Formation energy, density and mean nearest-neighbour distance of crystals that contain oxygen from calculation

For 14 crystals that contain oxygen, we calculated the formation energy, density and mean nearest-neighbour distance with PBEsol, using Quantum ESPRESSO. The results are given below. The mean atomic mass is not a calculated result but follows directly from the chemical formula.

| crystal | formation energy (eV/atom) | density (g/cm³) | mean nearest-neighbour distance (Å) | mean atomic mass (u) |
|---|---|---|---|---|
| NaClO3 (P2_13) | -0.77 | 2.5 | 1.69 | 21.29 |
| MgTi2NiO6 (R3) | -2.60 | 4.6 | 1.90 | 27.47 |
| ScGaO3 (Cm) | -2.70 | 4.9 | 1.94 | 32.54 |
| NaSr2ClO6 (Fm-3m) | -1.41 | 4.7 | 1.94 | 32.97 |
| SrCaO2 (Pnma) | -2.84 | 4.3 | 2.33 | 39.92 |
| Ca2ZnCdO4 (P4/mmm) | -2.08 | 5.4 | 2.31 | 40.24 |
| MgIn2GeO6 (P4/mmm) | -1.33 | 6.5 | 1.98 | 42.26 |
| CaZr2PbO6 (P4/mmm) | -2.86 | 6.3 | 2.22 | 52.57 |
| SrGe2PbO6 (R-3m) | -1.88 | 8.0 | 2.07 | 53.61 |
| ZrHfO4 (Pban) | -3.55 | 8.4 | 2.07 | 55.62 |
| BaNbO3 (P6_3/mmc) | -2.92 | 6.6 | 2.19 | 55.65 |
| RbLaSn2O6 (P4/mmm) | -2.16 | 6.8 | 2.20 | 55.78 |
| Ba3MgO4 (Pm-3m) | -2.28 | 5.5 | 2.67 | 62.54 |
| ZrHfPb2O6 (Fm-3m) | -2.55 | 9.2 | 2.23 | 78.01 |

Of the crystals in the table, Ba3MgO4 has the largest mean nearest-neighbour distance (2.67 Å) and NaClO3 the smallest mean nearest-neighbour distance (1.69 Å). The mean atomic mass mostly increases together with the mean nearest-neighbour distance. The trend does not hold for SrCaO2 and ZrHfO4. Although the mean nearest-neighbour distance of SrCaO2 is larger (2.33 Å compared with 2.07 Å), its mean atomic mass is lower, at 39.92 u against 55.62 u. The comparison of Ca2ZnCdO4 with BaNbO3 gives another counterexample. Of the two, Ca2ZnCdO4 has the larger mean nearest-neighbour distance, 2.31 Å against 2.19 Å. Its mean atomic mass, however, is lower than that of BaNbO3, 40.24 u against 55.65 u.